Table of films that contain zinc with their computed band gap and electron affinity

What you see in the table are the band gap and electron affinity of 7 films that contain zinc, calculated with LDA using Quantum ESPRESSO 7.5.

```
crystal	crystal structure	film	band gap (eV)	electron affinity (eV)
Zn3SeS2(010)	Cc	17.2 Å	2.028	3.99
HgZnTe2(11-20)	R3m	4.4 Å	1.599	3.75
Zn4CdSe5(100)	I-4m2	8.0 Å	1.578	4.18
ZnSiN2(11-20)	R3m	9.1 Å	1.233	4.42
Zn5TeS4(100)	I-4m2	5.8 Å	1.162	4.02
Mg2ZnO3(100)	P2_1/m	5.1 Å	1.023	5.71
Zn3Hg2Te4Se(010)	Imm2	8.7 Å	0.783	4.27
```

The band gap is largest for Zn3SeS2(010) (2.028 eV) and smallest for Zn3Hg2Te4Se(010) (0.783 eV). If you sort by band gap, the electron affinity tends to drop as you go along. It is a tendency, not a strict rule. One pair that breaks the pattern is Zn3SeS2(010) and HgZnTe2(11-20). The band gap of Zn3SeS2(010) is 2.028 eV and that of HgZnTe2(11-20) is 1.599 eV, yet the electron affinity of Zn3SeS2(010), 3.99 eV, is larger than the 3.75 eV of HgZnTe2(11-20).